Here we compare 13 crystals that contain selenium in terms of their minimum direct gaps. The values were computed with rVV10, using VASP 6.6.1. The geometries used here come from an earlier relaxation with PBE+D3(BJ). The mean atomic mass column needs no calculation, since it is fixed by the formula of each crystal.

```
crystal	mean atomic mass (u)	minimum direct gap (eV)
ZnCd3Se4 (I-42m)	89.8	0.5
Sn3Se2S4 (C2/m)	71.4	1.0
GaInSe2 (Pm)	85.6	0.3
In2SeS (P-3m1)	85.2	0.4
GaSe (P6_3mc)	74.3	0.6
MoSe2 (P6_3/mmc)	84.6	1.5
MoSeS (R3m)	69.0	1.7
MoTeSe (P-6m2)	100.8	0.7
Mo4Te2Se3S3 (P3m1)	81.0	0.6
AlAuSe2 (Pmn2_1)	95.5	0.3
WTeSe (P-6m2)	130.1	0.7
SiSn4Se10 (P-3m1)	86.2	0.6
HfSe2 (CdI2 type)	112.1	1.3
```

The minimum direct gap does not follow the mean atomic mass in any recognisable way across this set. Although GaInSe2 and MoSe2 share nearly the same mean atomic mass (85.6 u versus 84.6 u), they differ clearly in minimum direct gap, at 0.3 eV and 1.5 eV.